# Comparing distance to the site's neighbours and maximum gap near the Fermi level across point defects in crystals that contain bromine

This table lists the distance to the site's neighbours and maximum gap near the Fermi level of 7 point defects in crystals that contain bromine. The values were calculated with PBEsol in the unnamed plane-wave code.

```
crystal	crystal structure	defect	mean distance to neighbours (Å)	max. gap near the Fermi level (eV)
K2BrClO6	R3m	I-doped, cell of 40 atoms	1.827	3.55
CsGeBr3	R3m	Sb-doped, cell of 35 atoms	2.802	0.26
PbSbS2Br	C2/m	P-doped, cell of 30 atoms	2.729	0.79
BiSb3Br4O4	–	Si-doped, sheet, cell of 24 atoms	1.718	1.61
NbBr2O	–	Sb-doped, sheet, cell of 32 atoms	2.148	0.49
Ag4I3Br	P3m1	S-doped, cell of 32 atoms	2.396	0.93
Ag2IBrO8	I-4	25% Cd	2.503	0.43
```

In most cases, a larger distance to the site's neighbours goes with a smaller maximum gap near the Fermi level. Comparing I-doped K2BrClO6 and Si-doped BiSb3Br4O4 shows an exception. The distance to the site's neighbours is larger for I-doped K2BrClO6 (1.827 Å) than for Si-doped BiSb3Br4O4 (1.718 Å). The maximum gap near the Fermi level, however, is larger for I-doped K2BrClO6 (3.55 eV) than for Si-doped BiSb3Br4O4 (1.61 eV). A mean distance to the site's neighbours of 2.049 Å is found for the 4 crystals that contain oxygen. The remaining crystals give a mean of 2.642 Å. The largest distance to the site's neighbours in the table belongs to Sb-doped CsGeBr3 (2.802 Å). The smallest distance to the site's neighbours belongs to Si-doped BiSb3Br4O4 (1.718 Å).